# Table of density and lattice parameter c for crystals of space group R3

Using the unnamed code at the r2SCAN+D3(BJ)-ATM level, the density and lattice parameter c were obtained for 6 crystals of space group R3. They are listed below. Not every crystal here need be one that can be made, since some exist only on paper, and the calculations do not settle this.

```
crystal    density (g/cm³)   c (Å)
Sc3GaO6                4.2  14.708
Y3AlO6                 5.2  14.177
KLiNb2O6               4.4  13.988
KLiTa2O6               6.8  13.873
YGa3O6                 6.2  13.652
YAlGaInO6              6.2  13.220
```

- The density tends to fall as the lattice parameter c rises.
- Compare KLiTa2O6 with YAlGaInO6: the lattice parameter c is 13.873 Å and 13.220 Å respectively, so KLiTa2O6 has the larger lattice parameter c, yet its density is higher (6.8 g/cm³ against 6.2 g/cm³).
- The extremes of density are KLiTa2O6 with 6.8 g/cm³ and Sc3GaO6 with 4.2 g/cm³.